Using GPAW 26.7.0 and PBE0@PBE, I worked out the band gaps of 14 crystals that contain boron. The results are gathered in the table. I used crystal structures that had already been relaxed with r2SCAN. Unlike the other values, the mean atomic mass comes straight from the chemical formula.

| crystal | structure | band gap (eV) | mean atomic mass (u) |
|---|---|---|---|
| GaBAs2 | R3m | 1.70 | 57.59 |
| B3SbAs2 | Imm2 | 2.10 | 50.67 |
| Ga2BP3 | Imm2 | 2.21 | 40.53 |
| Ga3In2B3N8 | Pm | 2.22 | 36.46 |
| B3As2P | Imm2 | 2.48 | 35.54 |
| Ga2InBN4 | P3m1 | 2.71 | 40.14 |
| TlBO3 | R-3c | 2.95 | 52.64 |
| RbBSe3 | P2_1/c | 3.25 | 66.64 |
| BPS4 | I-4 | 4.22 | 28.34 |
| AlB3N4 | P-4m2 | 5.36 | 14.43 |
| BN | zinc blende | 6.50 | 12.41 |
| SrAl2B2O7 | R32 | 7.21 | 22.93 |
| BAsO4 | I-4 | 7.56 | 24.95 |
| B2O3 | P3_121 | 9.29 | 13.92 |

The mean atomic mass and the band gap largely move against each other: the higher the one, the smaller the other, as a rule. The rule does not hold for RbBSe3 compared with Ga2BP3. Its mean atomic mass is higher (66.64 u versus 40.53 u), but its band gap is larger (3.25 eV versus 2.21 eV). On average, the band gap is 6.75 eV for the 4 crystals that contain oxygen and 3.27 eV for the rest.